Take 14 crystals that contain manganese. Their maximum atomic spin moment and band gap were worked out with LDA in CP2K 2026.2, and that is what the table shows. The geometries used here come from an earlier relaxation with r2SCAN. Some of these crystals exist only on paper, and calculations of this kind don't show whether all of them can be made.

```
crystal               max. spin moment of an atom (μB)  band gap (eV)
MnH4Br2O2 (C2/m)                                   4.8          1.871
MnSO4 (Cmcm)                                       4.8          1.444
TiMnO3 (R3c)                                       4.6          1.118
MnCdTe2 (Cm)                                       4.6          1.105
MnCuO2 (P-1)                                       3.8          0.603
La2Mn2Se2O3 (I4/mmm)                               4.5          0.527
Mn2CdO4 (I4_1/a)                                   3.9          0.255
MnO2 (P4_2nm)                                      2.6          0.240
MgMn6Sn6 (P6/mmm)                                  3.4          0.000
MgMn6GeSn5 (P6mm)                                  3.4          0.000
MgMn6Ge6 (P6/mmm)                                  2.4          0.000
MnFeO3 (R3c)                                       3.9          0.000
VMnO3 (R3c)                                        4.3          0.000
Y3MnO6 (P-62m)                                     3.7          0.000
```

Looking across the table, a larger maximum atomic spin moment tends to come with a larger band gap. An exception is MnFeO3: its maximum atomic spin moment is larger than that of MnO2 (3.9 μB against 2.6 μB), yet its band gap is smaller (0.000 eV against 0.240 eV).